Calculated density of states near the Fermi level, work function, maximum atomic spin moment and surface energy of films that contain iron

Using PBE calculations run in GPAW, the density of states near the Fermi level, work function, maximum atomic spin moment and surface energy were determined for 7 films that contain iron. The results are shown below.

```
crystal      crystal structure    film  DOS within 0.2 eV of the Fermi level (states/eV per atom)  work function (eV)  max. spin moment of an atom (μB)  surface energy (J/m²)
Fe2Ni(0001)              P-3m1   9.8 Å                                                        1.1                4.03                              2.98                   2.18
FeNi(010)               P4/mmm   5.4 Å                                                        1.2                4.55                              2.92                   2.27
FePd(110)               P4/mmm   3.8 Å                                                        1.0                4.64                              3.03                   1.75
FeNiB2(010)               Amm2   8.8 Å                                                        0.5                4.64                              2.01                   2.86
FeCo(010)                 Amm2   4.0 Å                                                        0.9                4.76                              2.79                   2.24
FeSi2(111)            fluorite   9.3 Å                                                        0.7                4.85                              0.00                   1.35
FeSe(10-10)           wurtzite  13.5 Å                                                        1.1                4.98                              2.86                  -0.36
```

Of the crystals listed, FePd(110) has the largest maximum atomic spin moment (3.03 μB), while the smallest maximum atomic spin moment belongs to FeSi2(111) (0.00 μB). Sorting the crystals by density of states near the Fermi level reveals a general tendency for the maximum atomic spin moment to be larger where the density of states near the Fermi level is higher. Comparing FeNi(010) with FePd(110) shows a departure from the tendency: FeNi(010) has the higher density of states near the Fermi level (1.2 states/eV per atom versus 1.0 states/eV per atom) but the smaller maximum atomic spin moment (2.92 μB versus 3.03 μB).